## Overview of Young's modulus and Debye temperature in crystals that contain zinc

SevenNet calculations at the SevenNet-l3i5 level provide the Young's modulus and Debye temperature listed here for 16 crystals that contain zinc.

```
crystal       structure  Young's modulus (GPa)  elastic Debye temperature (K)
Sc4ZnCdO8         F-43m                 149.97                         506.61
Mg2ZnSnO4          Cmmm                  93.53                         375.18
Zn3Mo        Cu3Au type                  94.61                         279.66
ZnPb3S4           Pm-3m                  72.17                         231.27
MgZnGe2O6          C2/c                  93.86                         412.98
MgZn5Cd2O8           Pm                  88.21                         342.95
ZnHgSeS             R3m                  43.05                         182.86
Zn2Hg2Te3S         Pmm2                  41.22                         165.61
ZnCd5SeS5            P2                  44.02                         211.25
ZnCdO2              R3m                  69.19                         281.04
MgZnAl4Se8        F-43m                  71.06                         292.27
K2MgZnF6          Fm-3m                  95.00                         457.72
Mg2Zn3CdO6           R3                 100.02                         394.16
Zn3CuO4           Pm-3m                 147.59                         442.73
MgZnSi2O6          P2/m                 122.95                         519.30
Zn2Cd2TeSe3        Pmm2                  45.41                         196.23
```

Young's modulus ranges from 41.22 GPa for Zn2Hg2Te3S to 149.97 GPa for Sc4ZnCdO8. Crystals with a higher Debye temperature mostly have a higher Young's modulus as well. Compared with Zn3Mo, MgZn5Cd2O8 has the higher Debye temperature (342.95 K against 279.66 K), yet its Young's modulus, at 88.21 GPa against 94.61 GPa, is lower. ZnCdO2 and ZnPb3S4 also run against the trend. With 281.04 K against 231.27 K, ZnCdO2 has the higher Debye temperature, but its Young's modulus of 69.19 GPa is lower than the 72.17 GPa found for ZnPb3S4. Averaged over the 4 crystals that contain sulfur, the Young's modulus is 50.12 GPa. For the rest it is 97.62 GPa. Calculations of this kind do not show whether all of these crystals can be made, and some of them exist only on paper.